Longitudinal speed of sound, bulk modulus, Poisson's ratio and Young's modulus in crystals of space group Imm2

This table covers 7 crystals of space group Imm2. It gives their longitudinal speed of sound, bulk modulus, Poisson's ratio and Young's modulus, calculated with SevenNet-0. The program was SevenNet.

```
crystal	longitudinal speed of sound (km/s)	bulk modulus (GPa)	Poisson's ratio	Young's modulus (GPa)
As3N5	5.275	69	0.190	129
TiRuGe2O8	7.510	199	0.305	233
MgAl2Ga2CdO8	7.032	166	0.336	164
TaNbAsP	5.202	171	0.340	162
SrLaBi	2.764	34	0.350	31
Li4Ag4S3O	3.498	36	0.392	23
TiAu3Pt5	3.678	207	0.429	88
```

The longitudinal speed of sound is highest for TiRuGe2O8, 7.510 km/s, and lowest for SrLaBi, 2.764 km/s. The Young's modulus and the longitudinal speed of sound tend to rise together. A higher Young's modulus usually comes with a higher longitudinal speed of sound. An exception: TaNbAsP has a higher Young's modulus than As3N5 (162 GPa against 129 GPa). Its longitudinal speed of sound is lower all the same (5.202 km/s against 5.275 km/s). Crystals that contain oxygen: 3 entries, mean longitudinal speed of sound 6.013 km/s. All others: mean longitudinal speed of sound 4.230 km/s.